Calculated with MS2 in GPAW: density and mean nearest-neighbour distance for 11 crystals of space group R-3m. The mean atomic mass column comes from the formula, not from the calculations.

| crystal | density (g/cm³) | mean atomic mass (u) | mean nearest-neighbour distance (Å) |
|---|---|---|---|
| AgAu | 15.0 | 152.4 | 2.875 |
| Pb2TeSe | 8.3 | 155.2 | 3.108 |
| Pb2SeS | 8.0 | 131.4 | 2.998 |
| SnPbSe2 | 7.3 | 121.0 | 3.006 |
| PbSnS2 | 6.4 | 97.5 | 2.914 |
| Ge2TeSe | 6.2 | 88.0 | 2.835 |
| LiRhO2 | 6.2 | 35.5 | 2.099 |
| CsGa7 | 5.6 | 77.6 | 2.723 |
| RbLaSe2 | 4.7 | 95.6 | 3.146 |
| GaP | 4.0 | 50.3 | 2.297 |
| CsKCl2 | 2.8 | 60.7 | 3.261 |

Density is highest for AgAu (15.0 g/cm³) and lowest for CsKCl2 (2.8 g/cm³). A higher mean atomic mass generally goes with a higher density here, though not in every case. RbLaSe2 and LiRhO2 go against this: RbLaSe2 has the higher mean atomic mass (95.6 u against 35.5 u) but the lower density (4.7 g/cm³ against 6.2 g/cm³). The volume per atom is 34.05 Å³ for RbLaSe2 and 9.54 Å³ for LiRhO2. This outweighs the heavier atoms of RbLaSe2, so RbLaSe2 is the less dense of the two.